Below are 18 point defects in crystals that contain gallium. For each, the table gives maximum gap near the Fermi level and defect formation energy as calculated with PBEsol in Quantum ESPRESSO.

<table>
<tr><th>crystal</th><th>crystal structure</th><th>defect</th><th>max. gap near the Fermi level (eV)</th><th>defect formation energy (eV)</th></tr>
<tr><td>GaInN2</td><td>Pmc2_1</td><td>In vacancy, cell of 31 atoms</td><td>0.207</td><td>6.18</td></tr>
<tr><td>Ga4SbAs2P</td><td>Pmm2</td><td>As-on-Sb antisite, cell of 32 atoms</td><td>0.213</td><td>−0.56</td></tr>
<tr><td>Al4Ga2As5P</td><td>P3m1</td><td>As-on-Ga antisite (site 1 of 2), cell of 36 atoms</td><td>0.268</td><td>2.01</td></tr>
<tr><td>Sc5GaN6</td><td>P-6m2</td><td>N vacancy (site 4 of 4), cell of 35 atoms</td><td>0.309</td><td>2.46</td></tr>
<tr><td>GaInAs2</td><td>R3m</td><td>As vacancy (next to 1 Ga and 3 In), cell of 27 atoms</td><td>0.419</td><td>2.01</td></tr>
<tr><td>AlGaSbAs</td><td>R3m</td><td>Sb vacancy, cell of 27 atoms</td><td>0.446</td><td>2.45</td></tr>
<tr><td>AlGaIn2N4</td><td>Pc</td><td>In-on-Ga antisite, cell of 32 atoms</td><td>0.812</td><td>1.58</td></tr>
<tr><td>AlGa4InP6</td><td>P3m1</td><td>Ga vacancy (site 2 of 4), cell of 35 atoms</td><td>0.827</td><td>4.30</td></tr>
<tr><td>Ga2AsP</td><td>R3m</td><td>Ga vacancy (next to 1 As and 3 P), cell of 31 atoms</td><td>0.888</td><td>3.74</td></tr>
<tr><td>Ga2InN3</td><td>P-3m1</td><td>F interstitial, cell of 25 atoms</td><td>1.035</td><td>1.77</td></tr>
<tr><td>InGaZnO4</td><td>R3m</td><td>In-on-Ga antisite, cell of 28 atoms</td><td>1.109</td><td>1.27</td></tr>
<tr><td>Ga3AsP2</td><td>P3m1</td><td>As-on-P antisite (site 2 of 2), cell of 24 atoms</td><td>1.152</td><td>0.21</td></tr>
<tr><td>AlGa2AsP2</td><td>P3m1</td><td>Al-on-Ga antisite (next to 3 As and 1 P), cell of 24 atoms</td><td>1.228</td><td>−0.25</td></tr>
<tr><td>GaAlP2</td><td>Cm</td><td>Ga vacancy (site 2 of 2), cell of 31 atoms</td><td>1.249</td><td>4.65</td></tr>
<tr><td>Al3Ga2P5</td><td>Imm2</td><td>Ga-on-Al antisite (site 1 of 2), cell of 30 atoms</td><td>1.471</td><td>0.35</td></tr>
<tr><td>Al2GaInN4</td><td>Pm</td><td>Cu interstitial, cell of 33 atoms</td><td>1.525</td><td>4.61</td></tr>
<tr><td>Mg2Ga3InO8</td><td>R-3m</td><td>Mg vacancy, cell of 27 atoms</td><td>2.599</td><td>8.82</td></tr>
<tr><td>Al5GaN6</td><td>P31m</td><td>Ga-on-Al antisite (site 1 of 2), cell of 36 atoms</td><td>3.594</td><td>1.80</td></tr>
</table>

The highest defect formation energy is that of the Mg vacancy in Mg2Ga3InO8, at 8.82 eV. The lowest defect formation energy is that of the As-on-Sb antisite in Ga4SbAs2P, at −0.56 eV. In this table, defect formation energy and maximum gap near the Fermi level show no clear relation. The mean defect formation energy is 3.82 eV over the 8 crystals that contain indium. Over the others it is 1.69 eV.

Neutral defects only. Atoms added or removed come from or go to the pure elements.